# Crystals that contain caesium: elastic constant C13 and density

The elastic constant C13 and density of 12 crystals that contain caesium are given below. Each value is a calculated result. The calculations used MACE-MPA-0 in MACE.

| crystal | structure | C13 (GPa) | density (g/cm³) |
|---|---|---|---|
| Cs2Zn3SeN2 | P6/mmm | 2 | 3.95 |
| CsInS2 | I4/mcm | 3 | 4.04 |
| CsMg4As2P | P4/mmm | 5 | 3.17 |
| Cs4TlCl5 | I4 | 6 | 3.58 |
| Cs2Rb2Br2O | I4/mmm | 6 | 3.50 |
| CsLiI2 | P-3m1 | 7 | 3.94 |
| CsCaI2Cl | P4/mmm | 8 | 3.57 |
| CsLuBr2Cl2 | R3m | 15 | 4.36 |
| Cs3PtF5 | P4/mbm | 16 | 5.24 |
| Cs3PtO2 | P4_2/mnm | 17 | 5.94 |
| Cs3NbO8 | I-42m | 18 | 4.29 |
| CsV2P2 | I4/mmm | 38 | 4.40 |

The density ranges from 3.17 g/cm³ to 5.94 g/cm³. The low end is CsMg4As2P. The high end is Cs3PtO2. The density mostly grows with the elastic constant C13. A few crystals may break this pattern. CsCaI2Cl and CsInS2 go against this tendency. CsCaI2Cl has the higher elastic constant C13, 8 GPa against 3 GPa. Yet its density is lower, 3.57 g/cm³ against 4.04 g/cm³.